For 9 crystals that contain arsenic, elastic constant C12, maximum zone-centre phonon frequency without LO shift and transverse speed of sound were calculated with GFN1-xTB using tblite. The results are listed below.

```
crystal	structure	C12 (GPa)	max. phonon at Γ, no LO shift (cm⁻¹)	transverse speed of sound (km/s)
Al5As2P3	R3m	46.0	425.8	3.395
Ga5As4P	I-4	38.4	302.3	2.523
Al8As4P3N	R3m	50.3	429.4	3.075
Al8AsP7	R3	38.9	396.6	3.675
Ga5InAs6	R3	42.7	239.1	2.285
Al4As3P	R3m	47.8	414.7	2.934
Ga4SbAs2P	I-42m	45.6	300.7	2.450
AlIn6As2P5	R3m	51.0	364.9	2.134
Al7AsP6	R3m	44.7	430.8	3.832
```

Of all entries, Al7AsP6 shows the highest transverse speed of sound and AlIn6As2P5 the lowest: 3.832 km/s against 2.134 km/s. Transverse speed of sound and maximum zone-centre phonon frequency without LO shift tend to rise together: where transverse speed of sound is higher, maximum zone-centre phonon frequency without LO shift is usually higher.

Al8AsP7 and Al8As4P3N run against this tendency. Al8AsP7 has the higher transverse speed of sound, 3.675 km/s against 3.075 km/s, yet its maximum zone-centre phonon frequency without LO shift is lower: 396.6 cm⁻¹ against 429.4 cm⁻¹. Mean transverse speed of sound is 2.419 km/s for the 3 crystals that contain gallium and 3.174 km/s for the rest.